Antimony-doped crystals: substitution energy, change in volume per atom and distance to the site's neighbours

SevenNet-l3i5+D3(BJ) calculations performed in SevenNet 0.13.0 provide the substitution energy, change in volume per atom and distance to the site's neighbours of the 9 antimony-doped crystals collected here.

| crystal | crystal structure | defect | substitution energy (eV) | change in volume (%) | mean distance to neighbours (Å) |
|---|---|---|---|---|---|
| Be4TeO7 | F-43m | Sb-doped, cell of 48 atoms | 7.16 | 4.652 | 2.0341 |
| Si3N4 | P6_3/m | Sb-doped, cell of 28 atoms | 5.72 | 4.167 | 1.9779 |
| W3MoS8 | Pmm2 | Sb-doped, cell of 24 atoms | 2.20 | 2.516 | 2.7096 |
| WMoSe2S2 | P-6m2 | Sb-doped, cell of 24 atoms | 1.46 | 1.448 | 2.7354 |
| Ga4Te2SeS | P3m1 | Sb-doped, cell of 32 atoms | 1.36 | 1.524 | 2.6114 |
| Ga3InTeSe3 | P3m1 | Sb-doped, cell of 32 atoms | 1.25 | 0.575 | 2.6316 |
| SnSe2 | CdI2 type | Sb-doped, cell of 27 atoms | 0.62 | -0.417 | 2.7536 |
| Mo4Te3Se5 | P3m1 | Sb-doped, cell of 36 atoms | 0.49 | -0.141 | 2.7187 |
| Se | P3_221 | Sb-doped, cell of 27 atoms | -0.35 | -0.446 | 2.6931 |

A larger change in volume per atom is, for most entries, accompanied by a higher substitution energy. One exception concerns Sb-doped Ga4Te2SeS and Sb-doped WMoSe2S2. The change in volume per atom is larger for Sb-doped Ga4Te2SeS (1.524 %) than for Sb-doped WMoSe2S2 (1.448 %), whereas the substitution energy is lower for Sb-doped Ga4Te2SeS (1.36 eV) than for Sb-doped WMoSe2S2 (1.46 eV). No crystal in the table exceeds the substitution energy of Sb-doped Be4TeO7 (7.16 eV), and none falls below that of Sb-doped Se (-0.35 eV). Only neutral defects are treated, and their energies assume that atoms are exchanged with the pure elements.